Work function and density of states near the Fermi level of sheets that contain sulfur

The work function and density of states near the Fermi level below were calculated for 8 sheets that contain sulfur with optB88-vdW, using CP2K. Before these calculations, the crystal structures had been relaxed with PBE+D3(BJ).

| crystal | form | work function (eV) | DOS within 0.2 eV of the Fermi level (states/eV per atom) |
|---|---|---|---|
| ZrHfTaS6 | 2 layers | 5.5 | 0.317 |
| TaNbPdS6 | 2 layers | 5.7 | 0.162 |
| LiTa2S4 | 2 layers | 6.0 | 0.377 |
| TaWS4 | 2 layers | 6.1 | 0.422 |
| NbSnS4 | 2 layers | 6.1 | 0.431 |
| Nb2WMoS8 | 2 layers | 6.3 | 0.486 |
| NbMoS4 | 2 layers | 6.3 | 0.505 |
| NbS2 | 3 layers | 6.3 | 0.872 |

Crystals that contain tantalum (4 in the table) average 5.8 eV in work function, the rest 6.2 eV. In most cases, a crystal with a larger work function also has a higher density of states near the Fermi level. Not all crystals follow this. TaNbPdS6 has a larger work function than ZrHfTaS6 (5.7 eV against 5.5 eV) but a lower density of states near the Fermi level (0.162 states/eV per atom against 0.317 states/eV per atom).